**Results: density and volume per atom of crystals of two elements**

This page collects the density and volume per atom of 11 crystals of two elements, as calculated with BLYP in VASP. No calculation is needed for the mean atomic mass, which is fixed by the chemical formula.

\begin{tabular}{lrrrr}
\hline
crystal & structure & density (g/cm³) & volume per atom (Å³) & mean atomic mass (u) \\
\hline
MgB2 & P6/mmm & 2.6 & 9.74 & 15 \\
SnO2 & fluorite & 7.1 & 11.78 & 50 \\
TiO & P4/mmm & 3.0 & 17.50 & 32 \\
MgS & zinc blende & 2.0 & 23.67 & 28 \\
BeTe & zinc blende & 4.8 & 23.86 & 68 \\
ZnSe & zinc blende & 4.8 & 25.03 & 72 \\
AuW & zinc blende & 12.2 & 25.98 & 190 \\
AlSn & WC type & 4.4 & 27.46 & 73 \\
InAs & zinc blende & 5.0 & 31.56 & 95 \\
CdSe & zinc blende & 5.0 & 31.72 & 96 \\
HgSe & zinc blende & 7.0 & 33.28 & 140 \\
\hline
\end{tabular}

A higher mean atomic mass tends to go with a larger volume per atom, although not in every case. This does not hold for SnO2 and MgS. The mean atomic mass of SnO2 is higher (50 u against 28 u), but its volume per atom of 11.78 Å³ is smaller than the 23.67 Å³ of MgS. The same happens with AuW and InAs: AuW has the higher mean atomic mass (190 u vs 95 u), while its volume per atom (25.98 Å³) is smaller than that of InAs (31.56 Å³). Of the crystals in the table, 3 contain selenium. Their mean volume per atom is 30.01 Å³, while that of the others is 21.44 Å³. The volume per atom increases step by step along ZnSe 25.03 Å³, CdSe 31.72 Å³, HgSe 33.28 Å³, in which one element is replaced by the one below it in the same group.